The table lists 9 point defects in crystals that contain zirconium. For each, it gives the density of states near the Fermi level and defect formation energy. The values were calculated with PBE in CP2K 2026.2.

```
crystal     crystal structure                                                               defect  DOS within 0.4 eV of the Fermi level (states/eV per atom)  defect formation energy (eV)
Zr10Al6O                P-31m                    Al-on-Zr antisite (site 3 of 3), cell of 34 atoms                                                        0.8                         -0.15
Zr2TiPtSi4                 Pm                    Ti-on-Zr antisite (site 2 of 2), cell of 32 atoms                                                        0.6                          0.43
ZrRu                CsCl type                                         Ru vacancy, cell of 31 atoms                                                        0.4                          0.56
Zr3HfCN3                  R3m                                     H interstitial, cell of 33 atoms                                                        0.3                          1.31
ZrCo2Si2                 Fmmm  Co vacancy, −1% biaxial strain in the (110) plane, cell of 24 atoms                                                        0.6                          1.33
ZrTiN2                 P4/mmm                                         Ti vacancy, cell of 31 atoms                                                        0.4                          2.65
ZrHfN2                 P4/mmm                                     N interstitial, cell of 33 atoms                                                        0.3                          2.65
Zr2HfN3                  P2/m                                         Hf vacancy, cell of 23 atoms                                                        0.3                          2.81
ZrHf3C4                  R-3m                           Hf vacancy (site 1 of 2), cell of 31 atoms                                                        0.3                          9.72
```

A higher density of states near the Fermi level generally went with a lower defect formation energy. This was a tendency, not a strict rule. Compare the Ti vacancy in ZrTiN2 with the H interstitial in Zr3HfCN3. The density of states near the Fermi level of the Ti vacancy in ZrTiN2 was 0.4 states/eV per atom, that of the H interstitial in Zr3HfCN3 was 0.3 states/eV per atom. The defect formation energy came to 2.65 eV and 1.31 eV. So the defect formation energy of the Ti vacancy in ZrTiN2 was higher, against the tendency.

The Co vacancy in ZrCo2Si2 and the Ru vacancy in ZrRu also broke the trend. The density of states near the Fermi level of the Co vacancy in ZrCo2Si2 was 0.6 states/eV per atom, and that of the Ru vacancy in ZrRu was 0.4 states/eV per atom. So the Co vacancy in ZrCo2Si2 had the higher density of states near the Fermi level. Even so, its defect formation energy of 1.33 eV was higher than the 0.56 eV of the Ru vacancy in ZrRu. Among the crystals that contain hafnium, 4 in all, the defect formation energy averaged 4.12 eV. The remaining crystals averaged 0.96 eV. The defect formation energy ranged from -0.15 eV for the Al-on-Zr antisite in Zr10Al6O to 9.72 eV for the Hf vacancy in ZrHf3C4. Neutral defects were used. Each energy counted atoms as exchanged with the pure elements.